Below are the transverse speed of sound, longitudinal speed of sound, shear modulus and product of resistivity and mean free path of 9 crystals of space group R-3m. They were calculated with VASP, using PBE.

| crystal | transverse speed of sound (km/s) | longitudinal speed of sound (km/s) | shear modulus (GPa) | resistivity × mean free path (×10⁻¹⁶ Ω m²) |
|---|---|---|---|---|
| AlAg | 1.792 | 4.20 | 21.20 | 10.4 |
| TaMoSi2 | 2.190 | 5.11 | 40.51 | 8.1 |
| TiTaSi2 | 2.578 | 5.29 | 46.92 | 11.9 |
| ZrMoSi2 | 2.732 | 5.85 | 43.14 | 15.4 |
| ZrTaSi2 | 2.760 | 5.32 | 56.82 | 13.1 |
| AlNi | 3.286 | 6.30 | 60.93 | 8.1 |
| Al2AsP | 3.553 | 6.39 | 47.95 | 14.3 |
| Al2PN | 3.588 | 7.69 | 43.85 | 13.4 |
| NbAlC2 | 4.759 | 8.52 | 128.30 | 16.2 |

Crystals with a larger product of resistivity and mean free path mostly had a higher longitudinal speed of sound as well. Against this tendency, the longitudinal speed of sound of TiTaSi2 (5.29 km/s) was lower than that of AlNi (6.30 km/s), even though its product of resistivity and mean free path was larger (11.9 ×10⁻¹⁶ Ω m² against 8.1 ×10⁻¹⁶ Ω m²).